Values of work function and density of states near the Fermi level for films that contain molybdenum

Calculations with r2SCAN, performed in VASP, provide the work function and density of states near the Fermi level of the 9 films that contain molybdenum shown below. Before these calculations, all structures had been relaxed using PBEsol.

| crystal | crystal structure | film | work function (eV) | DOS within 0.2 eV of the Fermi level (states/eV per atom) |
|---|---|---|---|---|
| NiMoP2(11-20) | P6_3/mmc | 5.0 Å | 4.9 | 0.4 |
| TaMoN(100) | P4/nmm | 7.7 Å | 3.9 | 0.6 |
| Mo2AsP(100) | Pmn2_1 | 9.8 Å | 4.4 | 0.6 |
| MoSi2C3(010) | Imm2 | 4.8 Å | 5.4 | 0.1 |
| MoCS(010) | Cmc2_1 | 10.1 Å | 4.7 | 0.3 |
| TiMoN(110) | I4_1md | 5.9 Å | 3.5 | 0.9 |
| TiMoN2(11-20) | P-6m2 | 5.2 Å | 3.1 | 0.6 |
| Nb2WMo2(0001) | R-3m | 13.8 Å | 3.8 | 0.7 |
| NbWMo(11-20) | P3m1 | 4.5 Å | 4.4 | 1.0 |

- At 5.4 eV, MoSi2C3(010) has the largest work function in the table, and TiMoN2(11-20), at 3.1 eV, has the smallest.
- A higher density of states near the Fermi level tends to go with a smaller work function, although the relation is not strict.
- Against this tendency, the work function of NbWMo(11-20) is larger than that of TiMoN2(11-20), 4.4 eV as opposed to 3.1 eV, even though NbWMo(11-20) has the higher density of states near the Fermi level of the two (1.0 states/eV per atom as opposed to 0.6 states/eV per atom).
- Taken as a group, the 3 crystals that contain nitrogen average 3.5 eV in work function. The others average 4.6 eV.